### A comparison of volume per atom and density across crystals of space group R-3m

Using HSE06 in the unnamed plane-wave code, I worked out the volume per atom and density for 15 crystals of space group R-3m, and these calculated values make up the table below. It should be said that the mean atomic mass is taken from the formula and is not an output of the calculations.

```
crystal	volume per atom (Å³)	density (g/cm³)	mean atomic mass (u)
AlCuS2	18.637	3.4	38.7
CdCN2	13.329	4.7	38.1
Sc4GaN5	10.899	4.9	32.0
Sn2TeS3	26.158	4.9	76.9
YCuO2	15.329	5.0	46.1
NbCuN2	12.320	6.2	46.1
NbAgN2	13.351	7.1	57.2
Zr3Mo2	19.661	7.9	93.1
PdRhO2	11.883	8.4	60.3
Cd2HgO3	15.187	8.6	78.9
Zn2HgO3	12.142	8.6	63.2
NbAuN2	13.238	10.0	79.5
TaVC2	9.900	10.7	64.0
Lu3N2	16.800	10.9	110.6
Au3Pt2	16.447	19.8	196.2
```

Of the crystals in the table, Au3Pt2 has the highest density (19.8 g/cm³) and AlCuS2 has the lowest density (3.4 g/cm³). In most cases a higher mean atomic mass goes with a higher density. Zr3Mo2 goes against this. Its mean atomic mass is higher than that of TaVC2 (93.1 u against 64.0 u), yet its density is lower (7.9 g/cm³ against 10.7 g/cm³). Although the atoms of Zr3Mo2 are heavier, it is the less dense of the two because they take up more room, with a volume per atom of 19.661 Å³ compared with 9.900 Å³ for TaVC2. Density is the mean atomic mass divided by the volume per atom, so this fully accounts for the difference. Another case that does not fit is Sn2TeS3 against NbAgN2. Although Sn2TeS3 has the higher mean atomic mass, at 76.9 u rather than 57.2 u, its density of 4.9 g/cm³ is lower than the 7.1 g/cm³ calculated for NbAgN2. The volume per atom of Sn2TeS3 is 26.158 Å³, whereas that of NbAgN2 is 13.351 Å³. This is why Sn2TeS3 is less dense even though its atoms are heavier, as density is simply the mean atomic mass divided by the volume per atom. Going down the group in the series NbCuN2 6.2 g/cm³, NbAgN2 7.1 g/cm³, NbAuN2 10.0 g/cm³, the density goes up at every step.